# Crystals that contain bismuth: computed minimum direct gap and effective hole mass

The table summarizes the minimum direct gap and effective hole mass computed for 6 crystals that contain bismuth, using the TPSS method as implemented in VASP. The geometries used here were obtained from an earlier relaxation with r2SCAN. The values of the mean atomic mass are derived from the composition alone and are not results of the calculations.

\begin{tabular}{lrrrr}
\hline
crystal & structure & mean atomic mass (u) & minimum direct gap (eV) & hole mass (mₑ) \\
\hline
Sr2NbBiO6 & I4/m & 57.3 & 2.23 & 0.433 \\
TiPbBi2O6 & Pmm2 & 76.9 & 1.82 & 1.120 \\
Ca2NbBiO6 & I4/m & 47.8 & 2.11 & 0.451 \\
Ba2NbBiO6 & I4/m & 67.3 & 2.31 & 0.396 \\
BiFeO3 & R3c & 62.6 & 1.14 & 2.968 \\
HfPbBi2O6 & Pmm2 & 90.0 & 1.26 & 1.139 \\
\hline
\end{tabular}

Among the crystals listed, BiFeO3 exhibits the largest effective hole mass, at 2.968 mₑ, while Ba2NbBiO6 exhibits the smallest, at 0.396 mₑ. The ranking by effective hole mass is the exact inverse of the ranking by minimum direct gap, without exception.